**Computed electron affinity and band gap across sheets that contain gallium**

Below are 11 sheets that contain gallium with their electron affinity and band gap, as calculated in CP2K with LDA.

```
crystal            form  electron affinity (eV)  band gap (eV)
AlGa2Se2S  single layer                     3.8          2.210
Al2GaSe2S  single layer                     3.9          2.106
GaIn5Te6   single layer                     4.0          1.615
Ga5InTe6   single layer                     4.0          1.502
GaP        single layer                     4.2          1.350
Ga3Te2Se       2 layers                     3.9          1.260
Ga3P2N     single layer                     3.9          1.148
GaGeTe     single layer                     4.1          1.064
GaBiTe2Se  single layer                     4.7          0.624
GaTe           3 layers                     4.3          0.486
Ga3As2N    single layer                     4.6          0.188
```

The electron affinity ranges from 3.8 eV for AlGa2Se2S up to 4.7 eV for GaBiTe2Se. On the whole, the electron affinity and the band gap move in opposite directions: a larger electron affinity tends to come with a smaller band gap. GaIn5Te6 and Ga3Te2Se do not follow this. The electron affinity of GaIn5Te6 is larger (4.0 eV versus 3.9 eV), but its band gap of 1.615 eV is larger than the 1.260 eV of Ga3Te2Se. Ga5InTe6 and Ga3P2N are a further case. With an electron affinity of 4.0 eV against 3.9 eV, Ga5InTe6 has the larger electron affinity, and still its band gap is larger: 1.502 eV for Ga5InTe6, 1.148 eV for Ga3P2N.